Computed substitution energy and distance to the site's neighbours for a set of germanium-doped crystals that contain carbon

We calculated the substitution energy and distance to the site's neighbours of 8 germanium-doped crystals that contain carbon with r2SCAN in VASP 6.6.1. The results are collected in the table below.

```json
[
  {"crystal": "Hf2TiCN2", "crystal structure": "P3m1", "defect": "Ge-doped, cell of 24 atoms", "substitution energy (eV)": 4.09, "mean distance to neighbours (Å)": 2.431},
  {"crystal": "Nb2C", "crystal structure": "CdI2 type", "defect": "Ge-doped, cell of 27 atoms", "substitution energy (eV)": 4.04, "mean distance to neighbours (Å)": 2.403},
  {"crystal": "ZrTiCN", "crystal structure": "R3m", "defect": "Ge-doped, cell of 32 atoms", "substitution energy (eV)": 3.66, "mean distance to neighbours (Å)": 2.436},
  {"crystal": "SiC", "crystal structure": "P6_3mc", "defect": "Ge-doped, cell of 32 atoms", "substitution energy (eV)": 1.42, "mean distance to neighbours (Å)": 1.953},
  {"crystal": "Sc4C3", "crystal structure": "I-43d", "defect": "Ge-doped, cell of 28 atoms", "substitution energy (eV)": 1.18, "mean distance to neighbours (Å)": 2.511},
  {"crystal": "Nb2AlC", "crystal structure": "P6_3/mmc", "defect": "Ge-doped, cell of 32 atoms", "substitution energy (eV)": 0.22, "mean distance to neighbours (Å)": 2.972},
  {"crystal": "V2GaC", "crystal structure": "P6_3/mmc", "defect": "Ge-doped, cell of 32 atoms", "substitution energy (eV)": 0.13, "mean distance to neighbours (Å)": 2.794},
  {"crystal": "Sr2Sc2As2C", "crystal structure": "P-6m2", "defect": "Ge-doped, cell of 28 atoms", "substitution energy (eV)": -1.66, "mean distance to neighbours (Å)": 2.715}
]
```

The distance to the site's neighbours is largest for Ge-doped Nb2AlC, at 2.972 Å, and smallest for Ge-doped SiC, at 1.953 Å. Crystals with a higher substitution energy mostly have a smaller distance to the site's neighbours. This is a tendency, not a strict rule. The tendency does not hold for Ge-doped Hf2TiCN2 and Ge-doped SiC. For Ge-doped Hf2TiCN2, the substitution energy is 4.09 eV and the distance to the site's neighbours is 2.431 Å. For Ge-doped SiC, they are 1.42 eV and 1.953 Å. So Ge-doped Hf2TiCN2 has the higher substitution energy but the larger distance to the site's neighbours. The tendency also fails for Ge-doped Nb2AlC and Ge-doped Sr2Sc2As2C. Ge-doped Nb2AlC has the higher substitution energy of the two (0.22 eV and -1.66 eV), yet the distance to the site's neighbours of Ge-doped Nb2AlC, 2.972 Å, is larger than the 2.715 Å of Ge-doped Sr2Sc2As2C.